## Crystals that contain boron and their calculated Debye temperature, elastic constant C12 and Poisson's ratio

I ran MACE-MPA-0 calculations in MACE 0.3.16 for 13 crystals that contain boron, and the table gives the resulting Debye temperature, elastic constant C12 and Poisson's ratio.

| crystal | structure | elastic Debye temperature (K) | C12 (GPa) | Poisson's ratio |
|---|---|---|---|---|
| Mg3InB | Pm-3m | 303.7 | 25 | 0.3388 |
| InB5Sb4P2 | P3m1 | 353.6 | 80 | 0.3304 |
| Al4B4Sb5As3 | P3m1 | 305.3 | 50 | 0.3175 |
| B5Sb2AsP2 | R3m | 469.0 | 92 | 0.3173 |
| Ti2InB | P6_3/mmc | 411.5 | 97 | 0.3070 |
| CeB6 | Pm-3m | 639.9 | 82 | 0.3042 |
| BAs | zinc blende | 543.0 | 137 | 0.3021 |
| B4PN3 | P-43m | 962.7 | 179 | 0.2995 |
| TaNbB2O8 | I-4m2 | 727.6 | 25 | 0.2607 |
| MgHfB2O6 | R-3 | 586.8 | 96 | 0.2554 |
| Cr4BC | I422 | 860.1 | 204 | 0.2467 |
| B2CS | I-42d | 1017.3 | 121 | 0.2465 |
| BPS4 | I-4 | 368.6 | 6 | 0.2429 |

The Debye temperature and the Poisson's ratio broadly move in opposite directions. Crystals with a higher Debye temperature mostly have a lower Poisson's ratio. One departure from the trend: CeB6 has a higher Debye temperature than BPS4 (639.9 K versus 368.6 K), while its Poisson's ratio is higher (0.3042 versus 0.2429). The highest Poisson's ratio in the table belongs to Mg3InB (0.3388), and the lowest to BPS4 (0.2429).